## Table of minimum direct gap, ionisation energy and electron affinity for films with (010) faces

Below are 9 films with (010) faces, each with its minimum direct gap, ionisation energy and electron affinity as calculated with RPBE in VASP. All structures were first relaxed with PBEsol. The calculations here then started from them.

```
crystal	crystal structure	film	minimum direct gap (eV)	ionisation energy (eV)	electron affinity (eV)
PbF2(010)	Pnma	3.9 Å	4.56	6.665	2.1
PtI2(010)	P2_1/c	17.0 Å	0.62	5.387	4.9
Ge2SeS(010)	Cm	3.8 Å	1.53	4.848	3.8
Ba2LaTaO6(010)	C2/m	12.1 Å	2.32	4.753	2.4
SiGe(010)	Imm2	6.5 Å, H-capped	1.15	4.571	3.7
Mg3ZnO4(010)	C2/m	7.5 Å	1.39	4.389	3.0
CaH2(010)	Pnma	7.1 Å	3.18	4.303	1.1
ScAlGaN3(010)	Imm2	6.5 Å	1.97	4.286	2.3
Pb6SeS5(010)	C2/m	18.9 Å	0.16	4.005	3.8
```

The minimum direct gap ranges from 0.16 eV for Pb6SeS5(010) up to 4.56 eV for PbF2(010). Crystals with a larger electron affinity mostly have a smaller minimum direct gap. Compare Ge2SeS(010) and SiGe(010). The electron affinity of Ge2SeS(010) is larger, 3.8 eV against 3.7 eV, but its minimum direct gap is larger: 1.53 eV against 1.15 eV.